Below are 15 films that contain indium. Their electron affinity and minimum direct gap come from calculations with PBEsol, run in the unnamed code.

```
crystal            crystal structure                    film  electron affinity (eV)  minimum direct gap (eV)
ScZnInO4(11-20)                  R3m                   8.5 Å                   3.500                      1.9
In2S3(10-10)                    R-3c                   3.8 Å                   4.461                      1.9
AlIn2P3(11-20)                  P3m1                   8.1 Å                   4.104                      1.6
AlInP2(11-20)                   P3m1                  18.0 Å                   4.018                      1.5
ScAlIn2N4(010)                    Cm                   6.8 Å                   3.613                      1.4
InBSbN(11-20)                    R3m                   3.6 Å                   3.481                      1.3
Mg2InCuS4(100)                 I-42m                   5.6 Å                   3.870                      1.3
AlGa3In2N6(10-10)               P31m                   9.9 Å                   4.238                      1.2
AlGaIn2Sb4(11-20)               P3m1                   8.9 Å                   3.888                      1.2
AlGa4InAs2P4(010)                 Cm                  17.8 Å                   4.448                      1.1
YAlInN3(11-20)                  P3m1                   8.1 Å                   3.112                      1.0
AlGaInSb2P(110)               C222_1                  17.2 Å                   3.731                      0.8
In5As3P2(110)                      –  11 Å, P at the surface                   4.369                      0.7
Al2InAsP2(11-20)                P3m1                   6.0 Å                   4.979                      0.6
In5As4P(100)                     I-4                  19.1 Å                   3.863                      0.6
```

Knowing the electron affinity of a crystal here tells us little about its minimum direct gap. The two are not clearly related. Although ScZnInO4(11-20) and InBSbN(11-20) agree closely in electron affinity (3.500 eV against 3.481 eV), they differ clearly in minimum direct gap. The values are 1.9 eV and 1.3 eV.